## Defect formation energy, maximum shift of a host atom and outward shift of the neighbours of point defects in crystals that contain zinc

For 12 point defects in crystals that contain zinc I give here the defect formation energy, maximum shift of a host atom and outward shift of the neighbours. The values come from my own calculations with PET-OMAD-S, run in UPET.

```
crystal     crystal structure                                             defect  defect formation energy (eV)  max. shift of a host atom (Å)  mean outward shift of neighbours (Å)
ZnCu2SiSe4                I-4  Zn-on-Cu antisite (site 2 of 2), cell of 32 atoms                        -0.159                          0.067                                 0.061
Zn3CdS4                 P-43m                Cd-on-Zn antisite, cell of 32 atoms                         0.437                          0.159                                 0.159
CaZn2Si2                 Imm2         Si vacancy (4-fold site), cell of 24 atoms                         0.536                          0.093                                 0.000
LiZn                CsCl type                       Zn vacancy, cell of 31 atoms                         0.576                          0.173                                -0.120
MgZn3Se2S2               P3m1                Zn-on-Mg antisite, cell of 32 atoms                         1.198                          0.085                                -0.081
Mg3ZnN                  Pm-3m                        N vacancy, cell of 39 atoms                         1.296                          0.085                                 0.045
ZnTe                   P6_3mc         Zn vacancy (site 1 of 3), cell of 35 atoms                         1.300                          0.244                                -0.183
HfZn2             cubic Laves                       Hf vacancy, cell of 23 atoms                         1.324                          0.150                                -0.008
Zn6Te5Se                 P31m         Zn vacancy (site 3 of 3), cell of 35 atoms                         2.127                          0.214                                -0.183
ZnCd2Te3                I-4m2                Te-on-Zn antisite, cell of 30 atoms                         2.240                          0.451                                 0.317
ZnCd4Te5                  R3m         Te vacancy (site 2 of 5), cell of 29 atoms                         2.425                          0.859                                -0.446
Zn6TeSeS4                P3m1          S vacancy (site 2 of 4), cell of 35 atoms                         3.704                          0.760                                -0.080
```

Of the crystals listed, the S vacancy in Zn6TeSeS4 has the highest defect formation energy, 3.704 eV, and the Zn-on-Cu antisite in ZnCu2SiSe4 the lowest, -0.159 eV. I see a general tendency for the defect formation energy to be higher in crystals whose maximum shift of a host atom is larger. The Cd-on-Zn antisite in Zn3CdS4 has a larger maximum shift of a host atom than the N vacancy in Mg3ZnN (0.159 Å against 0.085 Å), yet its defect formation energy is lower: 0.437 eV against 1.296 eV. I also find the tendency broken by the Zn vacancy in LiZn and the Hf vacancy in HfZn2. The maximum shift of a host atom of the Zn vacancy in LiZn is larger, 0.173 Å compared with 0.150 Å for the Hf vacancy in HfZn2, but its defect formation energy is lower, at 0.576 eV against 1.324 eV. Averaged over the 5 crystals that contain tellurium, the defect formation energy comes to 2.359 eV, against 0.744 eV for the rest.

All defects here are neutral. Their energies refer to atoms exchanged with the pure elements.